**Calculated values of elastic constant C13, elastic constant C44, maximum zone-centre phonon frequency without LO shift and bulk modulus across crystals that contain germanium**

The table that follows reports the elastic constant C13, elastic constant C44, maximum zone-centre phonon frequency without LO shift and bulk modulus of 8 crystals that contain germanium, each calculated with PET-OMat-S in UPET.

| crystal | structure | C13 (GPa) | C44 (GPa) | max. phonon at Γ, no LO shift (cm⁻¹) | bulk modulus (GPa) |
|---|---|---|---|---|---|
| GeO2 | rutile | 145.80 | 133.71 | 780.96 | 198 |
| Ni3Pd3Si2Ge | P-6 | 150.72 | 87.69 | 376.05 | 173 |
| Ru4Ge3Sn | R3 | 109.94 | 62.17 | 267.52 | 157 |
| Hf4AlGeC2 | P-6m2 | 77.39 | 104.68 | 585.29 | 142 |
| Co2NiIrGe4 | P4/mmm | 128.06 | 0.98 | 222.74 | 140 |
| LiYGe | P6_3mc | 32.11 | 58.47 | 449.17 | 62 |
| MgCu2GeTe4 | I-4 | 37.24 | 25.05 | 254.31 | 45 |
| Cd7Ge | P4/mmm | 37.57 | 0.74 | 113.67 | 43 |

The bulk modulus ranges from 43 GPa for Cd7Ge up to 198 GPa for GeO2. There is a broad tendency for the bulk modulus to be higher in crystals whose elastic constant C44 is higher. The trend does not hold for Hf4AlGeC2 and Ni3Pd3Si2Ge. Although the elastic constant C44 of Hf4AlGeC2, 104.68 GPa, is higher than that of Ni3Pd3Si2Ge, 87.69 GPa, its bulk modulus is lower, at 142 GPa against 173 GPa.